This table covers 8 crystals that contain silicon. Listed are longitudinal speed of sound, mean nearest-neighbour distance, density and maximum zone-centre phonon frequency without LO shift, calculated at the PET-OMat-S level with UPET 0.3.1.

```
crystal,structure,longitudinal speed of sound (km/s),mean nearest-neighbour distance (Å),density (g/cm³),"max. phonon at Γ, no LO shift (cm⁻¹)"
ZrSi5SnC5,P3,7.3,2.00,4.48,722
Si5Ge7,Cm,5.8,2.40,4.04,460
Ti2V2NiSi3,Pm,7.3,2.43,5.08,441
FeAuSi2,Pmn2_1,5.0,2.37,8.99,431
ZrTaSi2,P4/mmm,5.2,2.63,7.48,405
HgPdSi2,Cmcm,3.4,2.57,8.44,390
TiTaSi3Ge,C2,6.4,2.58,7.17,389
Ti2VSi,P4/mmm,6.3,2.69,4.93,343
```

The highest maximum zone-centre phonon frequency without LO shift in the table belongs to ZrSi5SnC5 at 722 cm⁻¹, the lowest to Ti2VSi at 343 cm⁻¹. In most pairs of crystals, the one with the larger mean nearest-neighbour distance has the lower maximum zone-centre phonon frequency without LO shift. Si5Ge7 and FeAuSi2 do not fit this pattern. Mean nearest-neighbour distance is larger for Si5Ge7 (2.40 Å against 2.37 Å), while its maximum zone-centre phonon frequency without LO shift is higher (460 cm⁻¹ against 431 cm⁻¹). Whether each of these crystals can actually be made is not settled by calculations of this kind. Some of them exist only on paper.